We consider 9 crystals of space group R-3 that contain chlorine. Their minimum optical phonon frequency, mean nearest-neighbour distance, lattice parameter c and maximum zone-centre phonon frequency without LO shift, given in the table, are results of rVV10 calculations carried out in the unnamed plane-wave code.

| crystal | min. optical phonon at Γ (cm⁻¹) | mean nearest-neighbour distance (Å) | c (Å) | max. phonon at Γ, no LO shift (cm⁻¹) |
|---|---|---|---|---|
| CrCl3 | 113 | 2.37 | 17.1743 | 351.0 |
| Li2ReCl6 | 82 | 2.41 | 17.1126 | 334.9 |
| Cu2SnCl6 | 57 | 2.28 | 17.8162 | 267.6 |
| Cu2ReCl6 | 55 | 2.27 | 17.3922 | 322.3 |
| Cu2GeCl6 | 55 | 2.26 | 17.4541 | 275.7 |
| Na2ReCl6 | 54 | 2.47 | 16.8498 | 331.6 |
| ZrCu2Cl6 | 51 | 2.29 | 17.8796 | 307.5 |
| Au2ReCl6 | 36 | 2.42 | 17.3127 | 318.6 |
| Ag2ReCl6 | 17 | 2.44 | 16.8952 | 327.8 |

A larger mean nearest-neighbour distance is generally accompanied by a smaller lattice parameter c in this table. Consider, as a counterexample, ZrCu2Cl6 and Cu2ReCl6. The mean nearest-neighbour distance is 2.29 Å for ZrCu2Cl6 and 2.27 Å for Cu2ReCl6, whereas the lattice parameter c is 17.8796 Å and 17.3922 Å, so the lattice parameter c of ZrCu2Cl6 is larger despite its larger mean nearest-neighbour distance. As one element descends its group in the series Cu2ReCl6 17.3922 Å, Ag2ReCl6 16.8952 Å, Au2ReCl6 17.3127 Å, the lattice parameter c shows no consistent rise or fall.